**Mean nearest-neighbour distance and elastic constant C12 of crystals that contain arsenic**

The calculations used PET-MAD-S 1.6 in UPET and cover 10 crystals that contain arsenic. For each, the table gives the mean nearest-neighbour distance and elastic constant C12.

| crystal | structure | mean nearest-neighbour distance (Å) | C12 (GPa) |
|---|---|---|---|
| In4Sb2AsP | R3m | 2.6577 | 33.75 |
| Mg2GeSnAs4 | I-4 | 2.5119 | 42.53 |
| GaTlAsP | R3m | 2.4990 | 36.15 |
| AlAs | zinc blende | 2.4602 | 50.28 |
| Al4GaAs5 | I-4 | 2.4583 | 39.85 |
| AlInB2As4 | R3m | 2.2201 | 38.90 |
| InB5Sb4As2 | P3m1 | 2.2179 | 44.18 |
| AlGa2In3As3N3 | P3m1 | 2.1591 | 61.91 |
| Al3Ga2As3N2 | R3m | 2.1526 | 63.61 |
| CuAsN2 | I-42d | 1.8771 | 134.56 |

Of all crystals listed, CuAsN2 has the highest elastic constant C12 (134.56 GPa), while In4Sb2AsP has the lowest elastic constant C12 (33.75 GPa). A higher elastic constant C12 generally goes with a smaller mean nearest-neighbour distance, although not in every case. Mg2GeSnAs4 and AlInB2As4 run against this tendency. Mg2GeSnAs4 has the higher elastic constant C12 of the two (42.53 GPa against 38.90 GPa), yet its mean nearest-neighbour distance is larger (2.5119 Å against 2.2201 Å). Separating the 3 crystals that contain nitrogen from the rest gives mean elastic constant C12 values of 86.69 GPa and 40.81 GPa, respectively.